**Computed surface energy, density of states near the Fermi level, mean nearest-neighbour distance and band gap of films with (110) faces that contain lithium**

We calculate the surface energy, density of states near the Fermi level, mean nearest-neighbour distance and band gap of 6 films with (110) faces that contain lithium with r2SCAN, using the unnamed code, and collect the results below.

```
crystal       crystal structure    film  surface energy (J/m²)  DOS within 0.2 eV of the Fermi level (states/eV per atom)  mean nearest-neighbour distance (Å)  band gap (eV)
Li(110)                     fcc   6.1 Å                  0.538                                                       0.53                               3.0196          0.000
Li2PtSb(110)              F-43m   4.5 Å                  0.621                                                       0.37                               2.5885          0.000
LiNi2Sn(110)            Heusler   8.5 Å                  1.069                                                       0.52                               2.4986          0.000
LiGaAu(110)        half-Heusler  19.1 Å                  0.668                                                       0.39                               2.5743          0.000
LiAg(110)             CsCl type  11.1 Å                  0.679                                                       0.29                               2.6757          0.000
Li2GaAu(110)              F-43m   4.4 Å                  0.747                                                       0.21                               2.5612          0.000
```

Crystals with a higher surface energy mostly have a smaller mean nearest-neighbour distance. The trend fails for LiAg(110) against Li2PtSb(110): LiAg(110) leads in surface energy (0.679 J/m² against 0.621 J/m²), but its mean nearest-neighbour distance is larger (2.6757 Å against 2.5885 Å). LiNi2Sn(110) tops the table in surface energy with 1.069 J/m². Li(110) sits at the bottom with 0.538 J/m².